The following table contains calculated values: the elastic constant C12, effective hole mass, elastic constant C44 and elastic constant C11 of 7 crystals that contain sodium, obtained with PBEsol in GPAW.

```
crystal      structure  C12 (GPa)  hole mass (mₑ)  C44 (GPa)  C11 (GPa)
Cs2NaBr3         P-3m1      10.17            1.32       10.9         19
NaAg3I4          P-43m      23.89            0.52        5.0         29
Na3AsSe4         I-43m      15.02            0.73        5.6         38
NaH          rock salt      12.49            1.40       22.5         49
NaLiSe          P4/nmm      18.52            0.74       19.4         54
NaSrSb           P-62m      14.67            0.25       26.5         57
NaZnP     half-Heusler      27.65            0.15       12.1        112
```

The effective hole mass is largest for NaH, at 1.40 mₑ, and smallest for NaZnP, at 0.15 mₑ. The elastic constant C12 and the effective hole mass tend to move in opposite directions: where the elastic constant C12 is higher, the effective hole mass is usually smaller. NaLiSe and NaSrSb form an exception: with elastic constant C12 values of 18.52 GPa and 14.67 GPa, the effective hole mass of NaLiSe (0.74 mₑ) is larger than that of NaSrSb (0.25 mₑ).